Below are distance to the site's neighbours, change in volume per atom and substitution energy of 18 indium-doped crystals that contain selenium, calculated with PET-OMat-S using UPET.

```
crystal,crystal structure,defect,mean distance to neighbours (Å),change in volume (%),substitution energy (eV)
AgSnSe2,R-3m,"In-doped, cell of 28 atoms",2.846,-0.4,-0.22
Ge2Sn4Te5Se,P3m1,"In-doped, cell of 36 atoms",3.239,-0.6,-0.04
CdSnSe2,P4/mmm,"In-doped, cell of 32 atoms",3.114,1.0,-0.01
Sn3Pb3Se5S,P3m1,"In-doped, cell of 48 atoms",3.036,-0.2,0.11
SnPbSeS,R3m,"In-doped, cell of 28 atoms",2.986,-0.5,0.14
Mg2CdSnSe4,P4/mmm,"In-doped, cell of 32 atoms",2.865,0.6,0.22
PdSe2,Pa-3,"In-doped, cell of 24 atoms",2.850,3.7,0.28
Cd4TeSe3,P3m1,"In-doped, cell of 32 atoms",2.788,0.5,0.33
Sn2PbSe2S,P3m1,"In-doped, cell of 24 atoms",3.048,-1.0,0.33
Cd4Se3S,P-43m,"In-doped, cell of 32 atoms",2.630,0.5,0.34
CdPb3Se4,R-3m,"In-doped, cell of 32 atoms",2.982,-1.0,0.36
Cd3TeSeS,P3m1,"In-doped, cell of 36 atoms",2.700,0.6,0.54
MgCdSeS,P3m1,"In-doped, cell of 36 atoms",2.578,0.4,0.67
Zn3CdTe2Se2,Pm,"In-doped, cell of 32 atoms",2.785,2.0,0.73
ZnSe,P6_3mc,"In-doped, cell of 36 atoms",2.655,2.0,1.07
MgZn4BeSe6,P3m1,"In-doped, cell of 36 atoms",2.646,1.9,1.10
MgSe,zinc blende,"In-doped, cell of 54 atoms",2.648,0.4,1.93
Mg3Se2S,Imm2,"In-doped, cell of 30 atoms",2.655,1.3,2.24
```

At the top of the range in substitution energy stands In-doped Mg3Se2S with 2.24 eV. At the bottom stands In-doped AgSnSe2 with -0.22 eV. As a rule, the entries with a higher substitution energy are those with a smaller distance to the site's neighbours. The trend does not hold for In-doped Sn2PbSe2S and In-doped AgSnSe2. Although the substitution energy of In-doped Sn2PbSe2S is higher (0.33 eV versus -0.22 eV), its distance to the site's neighbours is larger (3.048 Å versus 2.846 Å). Split by whether they contain magnesium, the crystals differ in mean substitution energy: 1.23 eV for those 5, 0.30 eV for the others.

The defects are neutral, and their energies are for atoms exchanged with the pure elements.